The table below lists the transverse speed of sound and shear modulus of 10 crystals of three elements. All values were calculated with HSE12s in the unnamed plane-wave code.

\begin{tabular}{lrrr}
\hline
crystal & structure & transverse speed of sound (km/s) & shear modulus (GPa) \\
\hline
SrIrAs & P6\_3/mmc & 2.1 & 35.80 \\
Al3NiAg2 & P4/mmm & 2.5 & 40.18 \\
Ti2Pb2O5 & P4/mmm & 2.5 & 48.85 \\
Al2NiAg & Heusler & 2.6 & 43.82 \\
YAgS2 & P-42\_1m & 2.6 & 33.15 \\
ScAgS2 & P-42\_1m & 2.8 & 35.15 \\
LaZnSi & P6\_3/mmc & 3.3 & 62.06 \\
Al2NiCu & Heusler & 3.4 & 69.79 \\
Sr2Ti2O5 & P4/mmm & 3.8 & 73.43 \\
LiCo2Si & Heusler & 4.8 & 150.77 \\
\hline
\end{tabular}

In general, the transverse speed of sound tends to be higher where the shear modulus is higher. Ti2Pb2O5 and ScAgS2 do not follow the tendency. The shear modulus is 48.85 GPa for Ti2Pb2O5 and 35.15 GPa for ScAgS2, so higher for Ti2Pb2O5, while the transverse speed of sound of Ti2Pb2O5 (2.5 km/s) is lower than that of ScAgS2 (2.8 km/s). A further exception is found for SrIrAs and YAgS2: SrIrAs has the higher shear modulus of the two (35.80 GPa against 33.15 GPa), yet its transverse speed of sound of 2.1 km/s is lower than that of YAgS2 (2.6 km/s).